# Ionisation energy and band gap of films with (11-20) faces

The table below lists the ionisation energy and band gap of 10 films with (11-20) faces, all calculated with PBE in GPAW.

```
crystal	crystal structure	film	ionisation energy (eV)	band gap (eV)
BN(11-20)	wurtzite	7.7 Å	6.64	3.973
Mg2ZnCdS4(11-20)	P3m1	6.0 Å	6.17	2.622
CdHgSeS(11-20)	–	8 Å, Se at the surface	5.54	1.046
ZnBeTeS(11-20)	R3m	7.8 Å	5.33	1.974
Al2InSb3(11-20)	P3m1	4.5 Å	5.04	1.336
Ge3Sn(11-20)	R3m	4.2 Å, H-capped	4.96	1.555
Ga2CS(11-20)	R3m	5.3 Å	4.91	0.492
Si2GeSn(11-20)	P3m1	10.3 Å, H-capped	4.59	1.072
AlBAs2(11-20)	R3m	5.5 Å	4.31	0.461
K2Sn2SbAs(11-20)	P3m1	4.3 Å	3.14	0.675
```

Looking at ionisation energy alone, BN(11-20) leads with 6.64 eV, and K2Sn2SbAs(11-20) trails with 3.14 eV. Where the band gap is larger, the ionisation energy is mostly higher too. The tendency has exceptions, among them Ge3Sn(11-20) and CdHgSeS(11-20). Although the band gap of Ge3Sn(11-20) is larger, at 1.555 eV against 1.046 eV, its ionisation energy is lower: 4.96 eV against 5.54 eV. On average, the ionisation energy comes to 4.23 eV for the 3 crystals that contain tin, and to 5.42 eV for the rest.